**Band gap, volume per atom and density of crystals that contain oxygen, as calculated**

What you see in the table are the band gap, volume per atom and density of 16 crystals that contain oxygen, calculated with LAK using VASP. The mean atomic mass is just the formula's atomic masses averaged, so it is not an output of the calculations.

```
crystal                    band gap (eV)  mean atomic mass (u)  volume per atom (Å³)  density (g/cm³)
SiO2 (I4_1/amd)                     7.38                    20                 8.581            3.876
Mg2TiGeO6 (R3)                      3.77                    27                10.134            4.344
NaLaTi2O6 (P4/mmm)                  2.56                    35                11.988            4.898
NaTaO3 (R3c)                        3.90                    50                11.993            6.977
MgZn3O4 (Pmm2)                      1.87                    36                12.197            4.841
BaMgC2O6 (R-3m)                     4.67                    28                12.213            3.829
La2CdSiO6 (R-3)                     4.40                    51                12.722            6.713
K2TaNbO6 (P4/mmm)                   2.06                    45                12.964            5.739
GeSnO3 (cubic perovskite)           2.13                    48                13.313            5.971
OsO3 (ReO3 type)                    0.00                    60                13.401            7.380
BaSrTa2O6 (P4/mmm)                  0.00                    68                13.772            8.233
Ba2TaRuO6 (P4/mmm)                  0.00                    65                13.920            7.786
Ba2AgSbO6 (I4/m)                    0.90                    60                15.063            6.617
WO3 (P6/mmm)                        1.15                    58                15.214            6.326
SnPbSb2Cl2O4 (Amm2)                 2.51                    70                19.555            5.981
Ba3SnO (Pm-3m)                      0.00                   109                34.032            5.335
```

The mean atomic mass and the band gap mostly pull in opposite directions here. Where the mean atomic mass is higher, the band gap is usually smaller. La2CdSiO6 and MgZn3O4 go against the trend. La2CdSiO6 has the higher mean atomic mass of the two (51 u versus 36 u), but its band gap of 4.40 eV is larger than the 1.87 eV we get for MgZn3O4.